Collected below are the elastic constant C12, lattice parameter a and shear modulus of 7 crystals with the Heusler structure that contain copper, obtained from PBE calculations carried out with GPAW 26.7.0. The mean atomic mass is not a calculated result. It follows directly from the chemical formula.

```json
[
  {"crystal": "Al2CoCu", "C12 (GPa)": 131.16, "a (Å)": 5.85, "shear modulus (GPa)": 63.0, "mean atomic mass (u)": 44.1},
  {"crystal": "ZrAlCu2", "C12 (GPa)": 108.68, "a (Å)": 6.25, "shear modulus (GPa)": 47.1, "mean atomic mass (u)": 61.3},
  {"crystal": "ZrCu2Ag", "C12 (GPa)": 112.85, "a (Å)": 6.33, "shear modulus (GPa)": 35.9, "mean atomic mass (u)": 81.5},
  {"crystal": "ZrCdCu2", "C12 (GPa)": 95.57, "a (Å)": 6.40, "shear modulus (GPa)": 50.8, "mean atomic mass (u)": 82.7},
  {"crystal": "CuRh2Sn", "C12 (GPa)": 153.46, "a (Å)": 6.23, "shear modulus (GPa)": 63.0, "mean atomic mass (u)": 97.0},
  {"crystal": "ZrCu2Au", "C12 (GPa)": 132.43, "a (Å)": 6.31, "shear modulus (GPa)": 40.9, "mean atomic mass (u)": 103.8},
  {"crystal": "ZrCu2Hg", "C12 (GPa)": 105.02, "a (Å)": 6.41, "shear modulus (GPa)": 48.3, "mean atomic mass (u)": 104.7}
]
```

The table shows a general tendency for the lattice parameter a to decrease with increasing elastic constant C12, even if individual crystals depart from it. Counter to this trend, the elastic constant C12 of ZrCu2Ag (112.85 GPa) is higher than that of ZrAlCu2 (108.68 GPa), and yet the lattice parameter a of ZrCu2Ag (6.33 Å) is larger than that of ZrAlCu2 (6.25 Å). Of the crystals listed, CuRh2Sn has the highest elastic constant C12, at 153.46 GPa, and ZrCdCu2 the lowest, at 95.57 GPa.